This table holds calculated maximum zone-centre phonon frequency without LO shift, mean nearest-neighbour distance and minimum optical phonon frequency for 21 crystals of space group Fm-3m. The method was MACE-MPA-0, and the program MACE. The mean atomic mass requires no calculation of the kind described here. It is fixed by the formula.

```
crystal    max. phonon at Γ, no LO shift (cm⁻¹)  mean atomic mass (u)  mean nearest-neighbour distance (Å)  min. optical phonon at Γ (cm⁻¹)
Mg2FeH6                                  1912.3                  12.3                                 1.72                           191.90
LuScAl2O6                                 912.5                  37.0                                 1.97                          −348.06
Mg2HfTiO6                                 911.5                  37.1                                 2.11                          −300.22
ZrCd2SiO6                                 852.6                  44.0                                 2.01                          −243.14
Sr2ZrTiO6                                 813.7                  41.0                                 2.16                          −140.77
MgGe2TeO6                                 805.5                  39.3                                 2.10                          −262.51
TaPb2BiO6                                 801.1                  90.0                                 2.23                          −209.88
La2ZrZnO6                                 791.7                  53.0                                 2.20                          −274.45
Sr2TiPbO6                                 750.9                  52.6                                 2.17                          −167.05
Ba2TaRuO6                                 721.3                  65.3                                 2.20                           115.96
Ca2CuOsO6                                 719.8                  43.0                                 2.10                          −239.52
HfNbSn2O6                                 713.4                  60.5                                 2.22                          −136.88
La2AlRuO6                                 712.2                  50.2                                 2.07                          −207.25
HfNbPb2O6                                 691.7                  78.2                                 2.23                          −117.47
Mn8CN                                     666.8                  46.6                                 2.02                            46.00
Ba2AlSbO6                                 661.8                  51.9                                 2.17                           134.01
Li6MnCl8                                  388.4                  25.3                                 2.57                            96.97
AlNi3                                     300.6                  50.8                                 2.45                           173.84
LiTlCl3                                   229.5                  63.5                                 2.90                          −173.56
TaFe3                                     228.2                  87.1                                 2.57                           175.71
Na3P                                      204.1                  25.0                                 3.04                            99.51
```

Of all entries, Na3P has the largest mean nearest-neighbour distance (3.04 Å) and Mg2FeH6 the smallest (1.72 Å). The data indicate that a lower maximum zone-centre phonon frequency without LO shift is usually found alongside a larger mean nearest-neighbour distance. An exception is found in TaPb2BiO6 and Mn8CN: the mean nearest-neighbour distance of TaPb2BiO6 is larger (2.23 Å against 2.02 Å), but its maximum zone-centre phonon frequency without LO shift of 801.1 cm⁻¹ is higher than the 666.8 cm⁻¹ of Mn8CN. Any negative value among the phonon frequencies below stands for an imaginary frequency. It follows that the structure is not stable in this arrangement. These results say nothing about whether every crystal listed can be synthesised. Several exist only on paper.